# Oxygen vacancies: defect formation energy and maximum atomic spin moment

The table below lists defect formation energy and maximum atomic spin moment for 9 oxygen vacancies, calculated with PBE in VASP 6.6.1.

| crystal | crystal structure | defect | defect formation energy (eV) | max. spin moment of an atom (μB) |
|---|---|---|---|---|
| Mg6CdFeO8 | P4/mmm | O vacancy (next to 6 Mg), cell of 31 atoms | 6.45 | 3.528 |
| Ti3VO8 | Pm | O vacancy (site 6 of 8), cell of 23 atoms | 5.80 | 1.183 |
| Ti3WO8 | Cmmm | O vacancy (site 2 of 3), cell of 23 atoms | 5.58 | 0.462 |
| HfZnFe2O6 | R3 | O vacancy (site 2 of 2), cell of 39 atoms | 3.97 | 3.722 |
| KNiP3O9 | R3 | O vacancy (site 3 of 3), cell of 27 atoms | 3.77 | 1.652 |
| Sr2ScVO6 | I4/m | O vacancy (6-fold site), cell of 29 atoms | 3.70 | 0.817 |
| BaSrRu2O6 | Imm2 | O vacancy (site 1 of 3), cell of 29 atoms | 3.36 | 1.610 |
| ZnFeNiO4 | Imma | O vacancy (next to 1 Fe, 2 Ni and 1 Zn), cell of 27 atoms | 3.03 | 1.680 |
| Li2CuO2 | Immm | O vacancy, cell of 24 atoms | 2.59 | 0.541 |

The defect formation energy of the O vacancy in Mg6CdFeO8 is the highest in the set (6.45 eV), and that of the O vacancy in Li2CuO2 is the lowest (2.59 eV). Maximum atomic spin moment and defect formation energy show no clear relation in this table.

The defects are neutral, and their energies are for atoms exchanged with the pure elements.